Crystals that contain platinum, calculated c-axis product of resistivity and mean free path and mean nearest-neighbour distance

Each row gives c-axis product of resistivity and mean free path and mean nearest-neighbour distance for one of 12 crystals that contain platinum. The numbers were calculated with r2SCAN, using the unnamed plane-wave code.

```
crystal            c-axis product of resistivity and mean free path (×10⁻¹⁶ Ω m²)  mean nearest-neighbour distance (Å)
Pt2RhIr (P3m1)                                                                7.3                               2.6904
Cu2AgPt (I4/mmm)                                                              8.9                               2.6363
PtRhRu2 (I4/mmm)                                                              3.7                               2.6850
Al2PtMo (P4/mmm)                                                             23.4                               2.6789
ZrPtRuSi2 (I-4m2)                                                             9.6                               2.4818
Cu2AgPt (I-4m2)                                                               9.4                               2.6728
Al2PtW (P4/mmm)                                                               7.4                               2.6660
TaAlCoPt (P4mm)                                                              18.0                               2.5356
Al2CuPt3 (P4/mmm)                                                            25.9                               2.6123
SrPtAs (P6_3/mmc)                                                            94.7                               2.7542
Pt4SiGe (P4/mmm)                                                              6.7                               2.4792
PtIr (R-3m)                                                                   4.0                               2.7406
```

The c-axis product of resistivity and mean free path ranges from 3.7 ×10⁻¹⁶ Ω m² for PtRhRu2 to 94.7 ×10⁻¹⁶ Ω m² for SrPtAs. In these crystals, mean nearest-neighbour distance and c-axis product of resistivity and mean free path do not appear to be related in any clear way.